### Formation energy, longitudinal speed of sound and bulk modulus of crystals of space group Amm2 that contain oxygen

Below you'll find the formation energy, longitudinal speed of sound and bulk modulus of 6 crystals of space group Amm2 that contain oxygen. Everything was calculated in the unnamed plane-wave code at the r2SCAN level.

<table>
<tr><th>crystal</th><th>formation energy (eV/atom)</th><th>longitudinal speed of sound (km/s)</th><th>bulk modulus (GPa)</th></tr>
<tr><td>MgZnGe4O10</td><td>-1.872</td><td>7.477</td><td>193</td></tr>
<tr><td>MgTaVO6</td><td>-2.735</td><td>4.743</td><td>65</td></tr>
<tr><td>ZrTiAl4O10</td><td>-3.328</td><td>8.765</td><td>187</td></tr>
<tr><td>ScTaPb2O6</td><td>-2.583</td><td>4.610</td><td>117</td></tr>
<tr><td>ScVPb2O6</td><td>-2.393</td><td>4.234</td><td>83</td></tr>
<tr><td>MgTa2O6</td><td>-2.895</td><td>4.079</td><td>63</td></tr>
</table>

Roughly speaking, crystals with a higher bulk modulus tend to have a higher longitudinal speed of sound too. MgZnGe4O10 and ZrTiAl4O10 don't follow the trend. The bulk modulus of MgZnGe4O10 is 193 GPa, that of ZrTiAl4O10 187 GPa, yet MgZnGe4O10 has the lower longitudinal speed of sound: 7.477 km/s against 8.765 km/s. Of the crystals listed, 3 contain tantalum. Their longitudinal speed of sound averages 4.477 km/s, against 6.825 km/s for the remaining ones. Of all the crystals listed, ZrTiAl4O10 comes out with the highest longitudinal speed of sound, 8.765 km/s, while MgTa2O6 has the lowest, 4.079 km/s.